Computed change in volume per atom and distance to the site's neighbours for point defects in crystals that contain titanium

For 12 point defects in crystals that contain titanium I ran PET-OMat-S calculations in UPET to get the change in volume per atom and distance to the site's neighbours. The values are in the table.

| crystal | crystal structure | defect | change in volume (%) | mean distance to neighbours (Å) |
|---|---|---|---|---|
| TiNbH4 | R-3m | Mn-doped, cell of 24 atoms | -1.316 | 1.886 |
| TiO2 | I4_1/amd | 25% N, +2.4% biaxial strain in the (001) plane | 1.176 | 1.993 |
| La4Ti3O12 | R-3 | Hf-doped, cell of 38 atoms | -1.554 | 2.132 |
| TiCrN2 | P4/mmm | 12.5% Fe | 0.127 | 2.133 |
| ZrTi4N5 | C2/m | Sn-doped, cell of 30 atoms | 2.152 | 2.181 |
| HfTiO4 | C2 | 5% F | 0.410 | 2.223 |
| Zr2Ti2C3N | R3m | 12.5% Nb | 0.593 | 2.245 |
| Ti3NiSi4 | Pmc2_1 | 16.7% Ta | 0.269 | 2.663 |
| TiNi | P2_1/m | 25% Ag, −1.5% biaxial strain in the (010) plane | 5.639 | 2.702 |
| TiVSi4 | P2_1/m | 6.25% Zn | 0.386 | 2.753 |
| Ti3Au | Pm-3n | Pd-doped, cell of 64 atoms | -0.180 | 2.838 |
| Ti | hcp | Cr-doped, cell of 36 atoms | -0.719 | 2.873 |

The distance to the site's neighbours does not follow the change in volume per atom in any obvious way here. Of all rows, Cr-doped Ti shows the largest distance to the site's neighbours, at 2.873 Å. The smallest distance to the site's neighbours belongs to Mn-doped TiNbH4, at 1.886 Å.